Point defects in crystals that contain chlorine: maximum atomic spin moment and gap between filled and empty levels

This brief covers 12 point defects in crystals that contain chlorine. The maximum atomic spin moment and gap between filled and empty levels in the table come from my r2SCAN calculations in GPAW.

| crystal | crystal structure | defect | max. spin moment of an atom (μB) | gap between filled and empty levels (eV) |
|---|---|---|---|---|
| RbNiCl3 | P6_3/mmc | Ni vacancy, cell of 29 atoms | 1.6 | 0.00 |
| K2PdCl4 | P4/mmm | K vacancy, cell of 27 atoms | 0.1 | 0.00 |
| LuYCl6 | P-6 | Y interstitial, cell of 25 atoms | 0.4 | 0.00 |
| SrCl2 | fluorite | Sr vacancy, cell of 23 atoms | 0.1 | 0.00 |
| PbCl2 | Pnma | Tl-doped, cell of 24 atoms | 0.3 | 0.28 |
| MnH4Cl2O2 | C2/m | S-doped, cell of 36 atoms | 4.4 | 0.29 |
| KAuCl4 | P2_1/c | Au vacancy (site 2 of 2), cell of 23 atoms | 0.4 | 0.39 |
| CaCl2 | Pnnm | 25% Sb | 0.4 | 1.15 |
| Li3BrCl2 | Immm | Se-doped, cell of 30 atoms | 0.3 | 1.17 |
| CdCl2 | – | 25% Sb, sheet | 0.4 | 1.26 |
| NaCl | rock salt | Cl interstitial, cell of 33 atoms | 0.2 | 1.30 |
| Mg4AsBr3Cl2 | P-62m | Mg vacancy (next to 2 As and 3 Br), cell of 29 atoms | 0.3 | 1.48 |

There is no evident trend connecting the gap between filled and empty levels with the maximum atomic spin moment in these data.